**Band gaps for crystals that contain antimony**

I calculated the band gaps of 7 crystals that contain antimony with MVS, using VASP, and put the results in the table below. I took the crystal structures from an earlier relaxation with r2SCAN and did not relax them again. The mean atomic mass column comes straight from the chemical formula, not from the calculations.

```
crystal,band gap (eV),mean atomic mass (u)
Al4SbN3 (Cm),0.00,34
LiZnSb (half-Heusler),1.66,65
AlSb (wurtzite),1.77,74
Ag3SbO4 (R3c),0.00,64
Al4Sb3N (Cm),0.00,61
GaSbO4 (C2/m),2.67,43
Al2Ga2SbP3 (Amm2),1.02,51
```

As far as I can tell, the mean atomic mass doesn't follow the band gap here, in either direction.